Crystals of space group R-3m: maximum atomic spin moments

Here are 11 crystals of space group R-3m with their maximum atomic spin moments. The values were calculated with r2SCAN, using VASP 6.6.1. Before these calculations, the structures were relaxed with PBE, which is a different method from the one used for the values here. The mean atomic mass is fixed by the formula, so it is not something the calculations produced.

| crystal | mean atomic mass (u) | max. spin moment of an atom (μB) |
|---|---|---|
| FePt | 125 | 3.1 |
| CoMo3 | 87 | 1.9 |
| FePd | 81 | 3.2 |
| CoRu | 80 | 2.0 |
| CoMo | 77 | 1.7 |
| Ni4Pd | 68 | 0.8 |
| MnSe | 67 | 4.3 |
| FeNi | 57 | 2.9 |
| CoO | 37 | 2.6 |
| Ti4CrN5 | 31 | 2.6 |
| MgNiO2 | 29 | 1.6 |

Of the crystals in the table, MnSe has the largest maximum atomic spin moment (4.3 μB) and Ni4Pd the smallest maximum atomic spin moment (0.8 μB). There is no clear pattern linking the mean atomic mass to the maximum atomic spin moment in these data. Ni4Pd and MnSe have nearly the same mean atomic mass (68 u and 67 u), but their maximum atomic spin moment differs clearly: 0.8 μB against 4.3 μB. If you separate out the 3 crystals that contain nickel, their mean maximum atomic spin moment is 1.8 μB, compared with 2.7 μB for the rest.